# Crystals that contain cobalt and their calculated longitudinal speed of sound and shear modulus

For 11 crystals that contain cobalt, the longitudinal speed of sound and shear modulus listed here were obtained from calculations with SevenNet-l3i5, carried out in SevenNet.

| crystal | structure | longitudinal speed of sound (km/s) | shear modulus (GPa) |
|---|---|---|---|
| ZrCo3 | Cu3Au type | 5.302 | 43 |
| Al8Co3Ir5 | Pmmm | 5.416 | 79 |
| CoRh | Imma | 5.258 | 86 |
| Al2Co9Ge | P-3m1 | 5.280 | 48 |
| Fe2CoNi | Pmmm | 6.121 | 69 |
| Al6CoCu2Ag | P3m1 | 5.551 | 34 |
| Co2NiPd3Si3 | Pm | 5.485 | 52 |
| CoNi2Ru | Cc | 5.813 | 78 |
| Ti3Co8W | R3m | 5.705 | 75 |
| TaVCo6 | P-6m2 | 5.651 | 68 |
| Ti5In2CoN2 | I4/mmm | 5.626 | 49 |

For the crystals listed, knowledge of the shear modulus gives little indication of the longitudinal speed of sound.